Computed shear modulus, mean nearest-neighbour distance and maximum zone-centre phonon frequency without LO shift for crystals that contain magnesium

We ran PBEsol in the unnamed plane-wave code on 9 crystals that contain magnesium. What came out is the shear modulus, mean nearest-neighbour distance and maximum zone-centre phonon frequency without LO shift you see in the table.

```
crystal        structure  shear modulus (GPa)  mean nearest-neighbour distance (Å)  max. phonon at Γ, no LO shift (cm⁻¹)
MgHfO3               R-3                 77.3                               2.0315                                 659.9
CaMg5GeSnO2         Amm2                 47.9                               2.3230                                 416.6
MgO          zinc blende                 45.7                               1.9811                                 495.0
Mg3Cd3SeS5          Pmm2                 42.6                               2.6265                                 330.1
MgFeF4              Cmmm                 34.1                               1.9960                                 502.1
MgSnSe3              R-3                 21.2                               2.6556                                 251.5
LiMg           CsCl type                 17.2                               2.9572                                 323.4
Mg6TeSeS4           P3m1                 15.9                               2.4817                                 395.4
Mg3Zn2CdTe6         P31m                 14.4                               2.6946                                 256.9
```

Put the maximum zone-centre phonon frequency without LO shift next to the mean nearest-neighbour distance. Mostly, when one goes up, the other goes down. Here's an exception. The maximum zone-centre phonon frequency without LO shift of MgHfO3, 659.9 cm⁻¹, is higher than the 495.0 cm⁻¹ of MgO. Even so, the mean nearest-neighbour distance of MgHfO3 is larger: 2.0315 Å, where MgO has 1.9811 Å. Which crystal has the largest mean nearest-neighbour distance? That's LiMg, at 2.9572 Å. The smallest belongs to MgO, at 1.9811 Å.